## Computed distance to the site's neighbours and change in volume per atom of selected silver-doped crystals

The table below lists the distance to the site's neighbours and change in volume per atom of 11 silver-doped crystals. All values were calculated with LDA in CP2K.

| crystal | crystal structure | defect | mean distance to neighbours (Å) | change in volume (%) |
|---|---|---|---|---|
| KBi2 | cubic Laves | Ag-doped, cell of 24 atoms | 3.097 | −2.670 |
| SnPbTeS | R3m | Ag-doped, cell of 28 atoms | 2.879 | −2.154 |
| GeSb2Te4 | R3m | Ag-doped, cell of 28 atoms | 2.823 | −1.447 |
| As2Te3 | R-3m | Ag-doped, cell of 35 atoms | 2.753 | −2.751 |
| Mg2Ge | antifluorite | Ag-doped, cell of 24 atoms | 2.751 | −0.931 |
| ZnTe | wurtzite | Ag-doped, cell of 36 atoms | 2.689 | 0.351 |
| Al2CdSe4 | I4_1/amd | Ag-doped, cell of 28 atoms | 2.542 | −0.843 |
| Mg2InCuS4 | I-42m | Ag-doped, cell of 32 atoms | 2.466 | 1.722 |
| CdZnS2 | P-4m2 | Ag-doped, cell of 32 atoms | 2.448 | −0.894 |
| CdSnP2 | I-42d | Ag-doped, cell of 32 atoms | 2.437 | −0.846 |
| Mg2Ti3O8 | P6_3mc | Ag-doped, cell of 26 atoms | 2.097 | 3.020 |

The distance to the site's neighbours ranges from 2.097 Å for Ag-doped Mg2Ti3O8 to 3.097 Å for Ag-doped KBi2. In most cases, a larger change in volume per atom goes together with a smaller distance to the site's neighbours. Ag-doped ZnTe is an exception to this trend: its change in volume per atom is larger than that of Ag-doped CdZnS2 (0.351 % against −0.894 %), yet its distance to the site's neighbours is larger (2.689 Å against 2.448 Å). The 3 crystals that contain magnesium have a mean distance to the site's neighbours of 2.438 Å, compared with 2.708 Å for the remaining crystals.